GPAW was used with revPBE to calculate band gap and volume per atom. The calculations cover 6 crystals of three elements. The table below gives the results. Mean atomic masses are taken from the chemical formulas. They are not outputs of the calculations.

```
crystal         structure  band gap (eV)  mean atomic mass (u)  volume per atom (Å³)
LiTaO3                R3c            3.6                  47.2                 11.16
CaSnO3   cubic perovskite            1.3                  41.4                 13.60
ScGaN2              P-4m2            1.8                  35.7                 13.62
BaTiO3               P4mm            1.8                  46.6                 13.90
Ga8As7P                Cm            0.2                  69.6                 24.10
MgSnTe2            P4/mmm            0.0                  99.6                 30.54
```

For LiTaO3, the band gap is 3.6 eV. No other crystal in the table reaches this value. At the other end, MgSnTe2 has the smallest band gap, 0.0 eV. Crystals with a larger volume per atom mostly have a smaller band gap. BaTiO3 and CaSnO3 are an example of an exception. Although the volume per atom of BaTiO3 is larger, at 13.90 Å³ against 13.60 Å³, its band gap is larger, at 1.8 eV against 1.3 eV.